Calculated band gap, electron affinity and ionisation energy of sheets that contain sulfur

The table lists the band gap, electron affinity and ionisation energy of 8 sheets that contain sulfur. All values come from calculations with r2SCAN in GPAW 26.7.0. A separate method, PBE+D3(BJ), supplies the relaxed crystal structures used here.

| crystal | form | band gap (eV) | electron affinity (eV) | ionisation energy (eV) |
|---|---|---|---|---|
| As2S3 | 2 layers | 2.224 | 3.544 | 5.77 |
| PtS2 | single layer | 2.030 | 4.636 | 6.67 |
| Al2SeS | 3 layers | 1.805 | 4.112 | 5.92 |
| SnS2 | 5 layers | 1.672 | 5.227 | 6.90 |
| WS2 | 2 layers | 1.503 | 3.961 | 5.45 |
| HfS2 | 3 layers | 1.431 | 5.205 | 6.64 |
| HfTeS | parallel, S over Te | 0.202 | 5.252 | 5.45 |
| TiSnS4 | 3 layers | 0.187 | 6.462 | 6.65 |

A larger electron affinity generally goes along with a smaller band gap in this table, although the trend is not strict. Against the trend, the band gap of PtS2 is larger than that of WS2, 2.030 eV against 1.503 eV, although its electron affinity is larger, 4.636 eV against 3.961 eV. The table places TiSnS4 at the top in electron affinity with 6.462 eV and As2S3 at the bottom with 3.544 eV.